In a series of Quantum ESPRESSO calculations with PBEsol, the surface energy and maximum atomic spin moment were determined for 6 films with (010) faces, and the table summarizes the outcome.

```
crystal,crystal structure,film,surface energy (J/m²),max. spin moment of an atom (μB)
MnFeB2(010),Pmc2_1,8.1 Å,3.5,2.00
Fe4Ni(010),Fmmm,7.8 Å,2.7,2.75
Li2MnO2F(010),Cc,8.7 Å,1.2,2.97
Co4SiGe(010),P2_1/m,5.6 Å,2.4,1.76
CrFeAs2(010),Pmc2_1,12.1 Å,2.0,2.06
TiNbO4(010),Pnc2,4.7 Å,1.3,0.00
```

- The surface energy of MnFeB2(010), 3.5 J/m², is the highest in the set, whereas that of Li2MnO2F(010), 1.2 J/m², is the lowest.
- Comparing the surface energy with the maximum atomic spin moment, we find no consistent pattern in these data.
- The mean surface energy amounts to 2.7 J/m² among the 3 crystals that contain iron and to 1.6 J/m² among the remaining ones.